Calculated band gaps for crystals that contain magnesium

For this comparison I took 12 crystals that contain magnesium and calculated their band gaps with HSE06@PBE, using GPAW. All structures were first relaxed with PBE, and the calculations start from those. I include the mean atomic mass for reference. It depends only on the formula.

| crystal | mean atomic mass (u) | band gap (eV) |
|---|---|---|
| MgBe3O4 (I-42m) | 14 | 7.47 |
| SrMgCl4 (R-3m) | 42 | 5.09 |
| Mg4SiSnO8 (P2/m) | 27 | 5.06 |
| MgH2 (rutile) | 9 | 4.80 |
| YMgGaO4 (I4mm) | 35 | 4.59 |
| Mg2ZnO3 (P-6m2) | 27 | 3.54 |
| Mg3Zn5O8 (Imm2) | 33 | 3.32 |
| MgCd2MoO6 (I4/m) | 44 | 3.17 |
| MgCdTe2 (Cm) | 98 | 2.07 |
| Mg2CdHgSe4 (Pmm2) | 85 | 1.76 |
| MgPbSe2 (P3m1) | 97 | 1.61 |
| MgPbSeS (Pmm2) | 86 | 0.66 |

I see a general tendency for the band gap to be smaller when the mean atomic mass is higher. It is a tendency, not a law. The tendency does not hold for SrMgCl4 compared with Mg2ZnO3. Although the mean atomic mass of SrMgCl4 is higher (42 u against 27 u), its band gap, 5.09 eV, is larger than the 3.54 eV of Mg2ZnO3. The 3 crystals that contain selenium have a mean band gap of 1.34 eV, the others one of 4.35 eV. MgBe3O4 has the largest band gap here (7.47 eV), while MgPbSeS sits at the other end with 0.66 eV.